The table below collects the calculated mean nearest-neighbour distance and surface energy of 16 films that contain aluminium, obtained with EAM in LAMMPS.

```
crystal	crystal structure	film	mean nearest-neighbour distance (Å)	surface energy (J/m²)
MgAl(001)	P2/m	7.6 Å	2.884	0.6
Al5Ag(100)	C2/m	7.0 Å	2.814	1.0
TiAl4Cu(010)	Amm2	3.9 Å	2.730	1.2
TiAl(100)	P4/nmm	7.0 Å	2.710	1.3
Al2CuAg(110)	P4mm	6.0 Å	2.687	1.1
Al7Ni(11-20)	P-6m2	4.2 Å	2.686	1.2
Ti2AlCu(001)	P2_1/m	7.5 Å	2.641	1.6
Al2Cu(100)	C2/m	8.0 Å	2.616	1.4
Al4CuPt(100)	I422	12.2 Å	2.597	1.3
TiAlCu2(110)	P4mm	8.3 Å	2.582	1.3
Al6Co(100)	C2/m	4.3 Å	2.515	1.6
Al3Co(11-20)	R-3m	7.0 Å	2.498	1.8
AlCu4(10-11)	R-3m	4.5 Å	2.474	1.4
AlCu(100)	C2/m	13.9 Å	2.451	1.2
Al2CoNi(100)	I4/mmm	6.1 Å	2.434	2.4
AlCo(110)	CsCl type	8.0 Å	2.402	2.8
```

In general, a higher surface energy goes with a smaller mean nearest-neighbour distance, though not in every case. An exception appears with Ti2AlCu(001) and AlCu(100). Although Ti2AlCu(001) has the higher surface energy (1.6 J/m² against 1.2 J/m²), its mean nearest-neighbour distance of 2.641 Å is larger than the 2.451 Å of AlCu(100). Averaged over the 4 crystals that contain cobalt, the surface energy comes to 2.1 J/m², while the others average 1.2 J/m².